**Calculated longitudinal speed of sound, Young's modulus and formation energy for crystals of space group Pm-3m**

This entry gives longitudinal speed of sound, Young's modulus and formation energy for 15 crystals of space group Pm-3m. The values come from SevenNet-l3i5 calculations in SevenNet.

\begin{tabular}{lrrr}
\hline
crystal & longitudinal speed of sound (km/s) & Young's modulus (GPa) & formation energy (eV/atom) \\
\hline
Ce3ZrO8 & 6.5 & 199.88 & -3.394 \\
HfTi3N4 & 7.7 & 349.37 & -1.753 \\
La3InO & 3.6 & 48.53 & -1.455 \\
Ba3PbO & 3.1 & 41.46 & -1.396 \\
Ca3MgO & 5.3 & 49.73 & -1.158 \\
La3ScO & 3.8 & 52.18 & -1.148 \\
V4CN3 & 8.2 & 188.87 & -0.873 \\
Ta4CN3 & 5.5 & 220.21 & -0.839 \\
Nb4CN3 & 7.2 & 239.12 & -0.824 \\
CeIr3B & 4.0 & 106.12 & -0.588 \\
ZnPb3S4 & 3.7 & 72.17 & -0.424 \\
Ta3AlC & 5.3 & 201.48 & -0.359 \\
Mn4N & 6.3 & 225.58 & -0.177 \\
Co4N & 5.8 & 129.56 & 0.026 \\
CoNi3Cu8 & 4.1 & 5.88 & 0.428 \\
\hline
\end{tabular}

No clear trend connects formation energy with longitudinal speed of sound for these crystals. Mean formation energy: -1.710 eV/atom for the 5 crystals that contain oxygen, -0.538 eV/atom for the rest. The highest formation energy is that of CoNi3Cu8, at 0.428 eV/atom. The lowest formation energy is that of Ce3ZrO8, at -3.394 eV/atom.